**Calculated density of states near the Fermi level, maximum atomic spin moment and degree of spin polarisation near the Fermi level of crystals of two elements**

The values in the table are not measured but calculated: density of states near the Fermi level, maximum atomic spin moment and degree of spin polarisation near the Fermi level for 14 crystals of two elements, obtained with r2SCAN+rVV10 in VASP 6.6.1. A relaxation with PBEsol preceded these calculations and provided the crystal structures.

```
crystal              DOS within 0.2 eV of the Fermi level (states/eV per atom)  max. spin moment of an atom (μB)  degree of spin polarisation (%)
Fe4Co (I4/mmm)                                                             0.4                              2.78                            39.71
Fe4Co (Fmmm)                                                               0.4                              2.65                            43.86
Fe2B (I4/mcm)                                                              0.5                              2.33                            37.94
Fe4N (Pm-3m)                                                               0.6                              3.02                            64.49
FePt (P4/mmm)                                                              0.7                              3.01                            47.34
Fe4Ni (I4/mmm)                                                             0.7                              2.91                            61.40
FePt (R-3m)                                                                0.7                              3.07                            53.83
Mn5Co3 (Im-3m)                                                             0.8                              3.57                            52.36
MnCo7 (P4/mmm)                                                             0.9                              3.21                            67.44
Fe7Ni (P-6m2)                                                              1.0                              2.62                            73.78
MnFe (CsCl type)                                                           1.0                              2.18                            40.97
Fe7Co (P-6m2)                                                              1.0                              2.57                            75.47
FeNi (CsCl type)                                                           1.2                              3.05                            78.41
CeMg2 (cubic Laves)                                                        2.2                              1.04                            71.11
```

For this set, the density of states near the Fermi level and the maximum atomic spin moment appear to be unrelated. The maximum atomic spin moment ranges from 1.04 μB for CeMg2 up to 3.57 μB for Mn5Co3.